The effective electron masses shown in the table for 11 crystals of space group C2 are not measured but computed, using PBE as implemented in CP2K. Before these calculations, the crystal structures had been relaxed with a different method, namely PBEsol. The mean atomic mass given in the table is not a result of the calculations but follows directly from the chemical formula.

| crystal | electron mass (mₑ) | mean atomic mass (u) |
|---|---|---|
| ZnGa4CdSe8 | 0.136 | 77.75 |
| Si3Ge3N8 | 0.394 | 29.59 |
| HfCdSi2O7 | 0.488 | 41.73 |
| Si2SnO6 | 0.577 | 30.10 |
| HfSi2GeO8 | 0.626 | 36.27 |
| Si3GeO8 | 0.655 | 23.74 |
| HfSi3O8 | 0.736 | 32.56 |
| Si4GeSnO12 | 0.781 | 27.54 |
| LiAgP2S6 | 2.056 | 36.91 |
| LuScSi2O7 | 2.282 | 35.28 |
| Y2TaNbO8 | 3.410 | 48.30 |

For this set of crystals, the mean atomic mass and the effective electron mass vary largely independently of one another. Y2TaNbO8 stands out with an effective electron mass of 3.410 mₑ, the largest in the table, while the effective electron mass of ZnGa4CdSe8, at 0.136 mₑ, is the smallest. A close similarity in mean atomic mass does not guarantee one in effective electron mass. HfSi2GeO8 (36.27 u) and LiAgP2S6 (36.91 u) are a case in point, with an effective electron mass of 0.626 mₑ and 2.056 mₑ. Among the crystals in the table, 8 contain silicon. Their mean effective electron mass is 0.817 mₑ, whereas the mean for the others is 1.867 mₑ.